## Survey of density and volume per atom across crystals of space group Cmmm

This table reports calculated density and volume per atom for 12 crystals of space group Cmmm. All values come from optB88-vdW calculations performed in SIESTA 5.4.2.

| crystal | density (g/cm³) | volume per atom (Å³) |
|---|---|---|
| Ta2CuAgS6 | 6.06 | 19.9 |
| YIr2ReSi2 | 11.85 | 16.7 |
| YRu2ReSi2 | 8.92 | 16.6 |
| TiMo | 7.49 | 15.9 |
| LaTaO4 | 7.07 | 15.0 |
| TiSi | 4.24 | 14.9 |
| YTaO4 | 6.88 | 13.4 |
| Zn2PbO4 | 7.20 | 13.2 |
| Zr3TaC4 | 8.30 | 12.6 |
| LiNb2O5 | 4.58 | 12.4 |
| TiTaO4 | 7.14 | 11.3 |
| HfSiO4 | 7.20 | 10.4 |

Of all entries, YIr2ReSi2 has the highest density and TiSi the lowest density, at 11.85 g/cm³ and 4.24 g/cm³ respectively. Within this set, the volume per atom offers no reliable guide to the density. Dividing the mean atomic mass in u by the volume per atom in Å³ and multiplying the result by 1.6605 gives the density in g/cm³. Crystals that contain yttrium, 3 in number, show a mean density of 9.22 g/cm³, while the others show 6.59 g/cm³.